Crystals that contain sulfur compared by Debye temperature, maximum zone-centre phonon frequency without LO shift, bulk modulus and Young's modulus

The table below lists the calculated Debye temperature, maximum zone-centre phonon frequency without LO shift, bulk modulus and Young's modulus of 9 crystals that contain sulfur. All values were obtained with PBEsol in the unnamed plane-wave code.

| crystal | structure | elastic Debye temperature (K) | max. phonon at Γ, no LO shift (cm⁻¹) | bulk modulus (GPa) | Young's modulus (GPa) |
|---|---|---|---|---|---|
| Mg6TeSeS4 | P3m1 | 279.56 | 395 | 50.70 | 43.2 |
| Mg2Cd2TeS3 | R3m | 228.77 | 358 | 51.86 | 44.2 |
| MgAg2SnTe3S | Cc | 167.35 | 329 | 42.43 | 35.1 |
| Zn4Te2SeS | P3m1 | 253.95 | 303 | 58.02 | 68.4 |
| In2CuAsS2 | I-4m2 | 258.05 | 302 | 67.28 | 66.9 |
| InBiS3 | R3c | 193.05 | 302 | 60.26 | 43.7 |
| LuS | rock salt | 293.98 | 289 | 113.16 | 132.0 |
| CdHg2S3 | Imm2 | 178.63 | 285 | 60.62 | 44.9 |
| Ge8Te4SeS3 | R-3m | 322.94 | 184 | 61.93 | 108.3 |

There is a general tendency for the Debye temperature to be higher where the Young's modulus is higher. One departure from the rule concerns CdHg2S3 and Mg6TeSeS4. Although CdHg2S3 has the higher Young's modulus (44.9 GPa, compared with 43.2 GPa), its Debye temperature of 178.63 K is lower than the 279.56 K of Mg6TeSeS4.